**Table of films with (001) faces with electron affinity, ionisation energy and band gap**

The numbers below are calculated, not measured: electron affinity, ionisation energy and band gap for 9 films with (001) faces, obtained with WC in GPAW. Before these calculations, the structures had been relaxed with a different method, PBEsol.

```
crystal       crystal structure                     film  electron affinity (eV)  ionisation energy (eV)  band gap (eV)
Sc2AlN3(001)               Immm                   18.3 Å                    2.72                   3.321            0.6
ZnO(001)              rock salt                   12.8 Å                    4.39                   5.193            0.8
MnF2(001)                rutile                    5.0 Å                    3.06                   4.536            1.5
Ba2SnO4(001)                  –  13 Å, Ba at the surface                    1.26                   3.776            2.5
MgS(001)              rock salt                   10.4 Å                    2.62                   5.578            3.0
YNbO4(001)                 P2/c                   10.5 Å                    3.74                   7.214            3.5
GaCl2(001)                 Pnna                   14.2 Å                    3.16                   6.814            3.7
SiO2(001)              P4_12_12                    8.8 Å                    4.35                   8.077            3.7
KF(001)               rock salt                    5.3 Å                    0.76                   5.985            5.2
```

There is a general tendency for the ionisation energy to be higher when the band gap is larger, but it is a tendency, not a strict rule. Compare Ba2SnO4(001) with ZnO(001). Although Ba2SnO4(001) has the larger band gap, 2.5 eV against 0.8 eV, its ionisation energy of 3.776 eV is lower than that of ZnO(001), 5.193 eV. In this set, KF(001) has the largest band gap, 5.2 eV, and Sc2AlN3(001) the smallest, 0.6 eV.